Films with (11-20) faces that contain cobalt compared by maximum atomic spin moment and work function

The table below lists the maximum atomic spin moment and work function of 8 films with (11-20) faces that contain cobalt, all calculated with PBEsol in Quantum ESPRESSO.

```
crystal            crystal structure                    film  max. spin moment of an atom (μB)  work function (eV)
AlCo(11-20)                     R-3m                   5.4 Å                             1.119               4.217
Al2Co(11-20)               CdI2 type                   6.9 Å                             1.181               4.165
AlCo2Cu3(11-20)                    –  7 Å, Al at the surface                             1.506               4.359
CoCu2(11-20)               CdI2 type                   6.2 Å                             1.831               4.546
AlCo3Ag2(11-20)                    –  8 Å, Al at the surface                             1.846               4.327
CoCuPt(11-20)                   P3m1                   6.6 Å                             1.972               4.845
FeCo2(11-20)                   P-3m1                   4.9 Å                             2.892               4.368
Mn2CoIrGe2(11-20)              P-6m2                   6.2 Å                             3.072               4.795
```

CoCuPt(11-20) tops the list for work function with 4.845 eV, while Al2Co(11-20) comes last with 4.165 eV. By and large, the larger the work function, the larger the maximum atomic spin moment.

Not every pair fits. With a work function of 4.217 eV, AlCo(11-20) is ahead of Al2Co(11-20) at 4.165 eV, but its maximum atomic spin moment of 1.119 μB is smaller than the 1.181 μB of Al2Co(11-20). On average, the work function comes to 4.267 eV for the 4 crystals that contain aluminium, and to 4.639 eV for the rest.